# Table of band gap and electron affinity for sheets that contain selenium

Here you find calculated band gap and electron affinity for 10 sheets that contain selenium. The method is LDA, and the program is SIESTA. Structure relaxation was a separate step. It used another method, r2SCAN+D3(BJ).

| crystal | form | band gap (eV) | electron affinity (eV) |
|---|---|---|---|
| AgBiP2Se6 | 2 layers | 1.4 | 4.328 |
| MoSeS | 2 layers | 1.3 | 4.754 |
| GaInSe2 | 2 layers | 1.0 | 4.867 |
| WMoSe2S2 | 3 layers | 1.0 | 4.332 |
| In2TeSe | 2 layers | 0.9 | 4.591 |
| Sn3Se2S4 | 2 layers | 0.8 | 5.470 |
| HfSeS | 5 layers | 0.5 | 5.419 |
| Zr2HfTiSe8 | single layer | 0.2 | 5.615 |
| ZrHf2TiSe8 | 2 layers | 0.2 | 5.594 |
| Hf4TiSe10 | single layer | 0.1 | 5.545 |

The electron affinity spans from 4.328 eV for AgBiP2Se6 to 5.615 eV for Zr2HfTiSe8. Crystals with a larger electron affinity tend to have a smaller band gap. The trend is not strict. For MoSeS the electron affinity is 4.754 eV, for WMoSe2S2 it is 4.332 eV. So MoSeS has the larger electron affinity. But the band gap of MoSeS (1.3 eV) is larger than that of WMoSe2S2 (1.0 eV).